Lattice parameter c and band gap of crystals of space group I-42d

The table lists lattice parameter c and band gap for 12 crystals of space group I-42d, calculated with MS-B86bl in VASP. The mean atomic mass in the table comes from the formula of each crystal rather than from the calculations.

```
crystal	c (Å)	band gap (eV)	mean atomic mass (u)
LiAlO2	8.367	5.481	16.48
LiAlS2	10.254	4.146	24.51
ZnSiP2	10.520	1.617	38.85
MgGeP2	10.705	1.819	39.72
LiAlSe2	10.841	3.604	47.97
GaCuS2	10.547	0.984	49.35
MgSiAs2	10.773	1.522	50.56
CaSiAs2	8.386	1.257	54.50
ZnSiAs2	10.993	1.374	60.83
LiAlTe2	11.913	2.830	72.28
GaCuSe2	11.181	0.246	72.80
SiSnAs2	8.203	0.000	74.16
```

The largest band gap in the table belongs to LiAlO2 (5.481 eV), the smallest to SiSnAs2 (0.000 eV). Crystals with a higher mean atomic mass tend to have a smaller band gap, though not in every case. A departure from this pattern is seen for LiAlTe2 and GaCuS2. Their mean atomic masses are 72.28 u and 49.35 u, so LiAlTe2 has the higher mean atomic mass, but the band gaps are 2.830 eV and 0.984 eV, so the band gap of LiAlTe2 is larger. The 4 crystals that contain lithium have a mean band gap of 4.015 eV, compared with 1.102 eV for the others. Although the mean atomic mass of LiAlTe2 (72.28 u) is close to that of GaCuSe2 (72.80 u), the two differ noticeably in band gap, with 2.830 eV against 0.246 eV.